### Calculated work function, mean nearest-neighbour distance, surface energy and density of states near the Fermi level of films with (010) faces

Below are 10 films with (010) faces with their work function, mean nearest-neighbour distance, surface energy and density of states near the Fermi level. The values come from calculations with r2SCAN, run in the unnamed code.

\begin{tabular}{lrrrrrr}
\hline
crystal & crystal structure & film & work function (eV) & mean nearest-neighbour distance (Å) & surface energy (J/m²) & DOS within 0.2 eV of the Fermi level (states/eV per atom) \\
\hline
ScZrGa2Ge2(010) & Amm2 & 7.7 Å & 4.1 & 2.7350 & 1.21 & 0.5 \\
NiSb2(010) & Pnnm & 9.4 Å & 4.7 & 2.4975 & 0.81 & 0.5 \\
Zr3TiN2(010) & Amm2 & 3.8 Å & 3.5 & 2.1470 & 2.29 & 0.9 \\
ZrHfCo4Si4(010) & C2/m & 5.5 Å & 4.5 & 2.3144 & 2.80 & 0.9 \\
NiCu2(010) & Immm & 3.5 Å & 4.9 & 2.4155 & 2.03 & 1.0 \\
Nb4As3P(010) & Cm & 5.1 Å & 4.5 & 2.5017 & 2.51 & 0.7 \\
NiPd2IrGe2(010) & P2\_1/m & 7.5 Å & 4.8 & 2.4081 & 1.63 & 0.5 \\
Ba6NO3F2(010) & C2/m & 17.6 Å & 2.4 & 2.6502 & 0.43 & 0.3 \\
TaNb2CN2(010) & Imm2 & 4.4 Å & 3.1 & 2.1261 & 1.37 & 0.2 \\
Ni2Pd3PtSi3(010) & Amm2 & 5.3 Å & 4.6 & 2.3074 & 1.98 & 0.3 \\
\hline
\end{tabular}

The density of states near the Fermi level ranges from 0.2 states/eV per atom for TaNb2CN2(010) to 1.0 states/eV per atom for NiCu2(010). Crystals with a higher surface energy mostly have a higher density of states near the Fermi level.

Ni2Pd3PtSi3(010) is an exception. Its surface energy is higher than that of ScZrGa2Ge2(010) (1.98 J/m² against 1.21 J/m²). But its density of states near the Fermi level is lower: 0.3 states/eV per atom against 0.5 states/eV per atom. A further exception is Nb4As3P(010) compared with NiCu2(010). The surface energy of Nb4As3P(010) is higher, 2.51 J/m² compared with 2.03 J/m². Yet its density of states near the Fermi level, 0.7 states/eV per atom, is lower than the 1.0 states/eV per atom of NiCu2(010). Split the table into the 3 crystals that contain zirconium and the rest. The mean density of states near the Fermi level is 0.8 states/eV per atom for the first group and 0.5 states/eV per atom for the second.